The following table contains calculated values: the effective electron mass and band gap of 13 crystals that contain sulfur, obtained with GLLB-SC in GPAW 26.7.0. Before the present calculations, all structures were relaxed with PBE.

\begin{tabular}{lrrr}
\hline
crystal & structure & electron mass (mₑ) & band gap (eV) \\
\hline
ZnSO4 & F-43m & 0.530 & 7.626 \\
Ba5Sr3Zn4S12 & Pm & 0.460 & 4.029 \\
MgZnCdS3 & P3m1 & 0.211 & 3.075 \\
MgCd3S4 & P-43m & 0.219 & 3.075 \\
MgZn2Cd3S6 & P3m1 & 0.206 & 2.778 \\
Na2Bi2TeS3 & Cm & 0.283 & 2.265 \\
In2SeS & Pmn2\_1 & 0.354 & 2.175 \\
Pb4TeSe2S & Pm & 0.556 & 2.009 \\
CuBiS2 & Pnma & 0.447 & 1.395 \\
SiGe2PbS5 & Cm & 0.527 & 1.360 \\
Zr3PtS8 & R-3m & 0.443 & 1.025 \\
Cd2PbSe2S & P-3m1 & 0.217 & 0.701 \\
Ti3PtS8 & R-3m & 0.414 & 0.592 \\
\hline
\end{tabular}

In this table, the effective electron mass and the band gap show no clear relation. Of the crystals in the table, 4 contain cadmium. Their mean effective electron mass is 0.213 mₑ, and that of the others 0.446 mₑ. The largest effective electron mass is found for Pb4TeSe2S and the smallest for MgZn2Cd3S6. Calculations of this kind do not show whether all of these crystals can be made, and some of them exist only on paper.